Films that contain tantalum: mean nearest-neighbour distance and surface energy

For 8 films that contain tantalum I calculated the mean nearest-neighbour distance and surface energy with PET-OMat-S, using UPET, and collected the results in the table below.

| crystal | crystal structure | film | mean nearest-neighbour distance (Å) | surface energy (J/m²) |
|---|---|---|---|---|
| TaNbC(11-20) | P3m1 | 7.8 Å | 2.13 | 3.08 |
| TaW2C3(11-20) | P-6m2 | 8.8 Å | 2.13 | 3.30 |
| Ta2VC3(001) | Immm | 9.3 Å | 2.14 | 2.95 |
| TaNbC2(010) | R-3m | 9.4 Å | 2.17 | 2.82 |
| HfTaNbC3(110) | I4mm | 9.0 Å | 2.19 | 1.28 |
| TaPtSi2(100) | Pmn2_1 | 5.2 Å | 2.46 | 1.62 |
| ZrTaIr2Si2(100) | Pmn2_1 | 5.8 Å | 2.48 | 2.48 |
| TiTaRu2(110) | P4/mmm | 6.5 Å | 2.66 | 2.28 |

There is a general tendency for the mean nearest-neighbour distance to be smaller when the surface energy is higher, but it is a tendency, not a strict rule. ZrTaIr2Si2(100) and HfTaNbC3(110) go against the trend. The surface energy is higher for ZrTaIr2Si2(100) (2.48 J/m² versus 1.28 J/m²), but the mean nearest-neighbour distance of ZrTaIr2Si2(100) (2.48 Å) is larger than that of HfTaNbC3(110) (2.19 Å).